This table collects calculated values for 8 crystals of space group Pm-3. The properties shown are lattice parameter a and density, and every value comes from PBEsol calculations in VASP 6.6.1.

| crystal | a (Å) | density (g/cm³) |
|---|---|---|
| Zr6ZnPd | 5.4157 | 7.518 |
| Zr6ZnNi | 5.3732 | 7.187 |
| IrMo7 | 4.9668 | 11.707 |
| Nb6SnPb | 5.2797 | 9.967 |
| Zr6ZnPt | 5.4030 | 8.505 |
| Ta6CuAu | 5.1281 | 16.577 |
| ZnNiW6 | 4.9068 | 17.248 |
| AlPtMo6 | 4.9417 | 10.978 |

As a rule, crystals with a larger lattice parameter a have a lower density, though the rule does not hold in every case. Ta6CuAu does not follow this pattern. Its lattice parameter a of 5.1281 Å is larger than the 4.9417 Å of AlPtMo6, yet its density, 16.577 g/cm³, is higher than that of AlPtMo6 (10.978 g/cm³).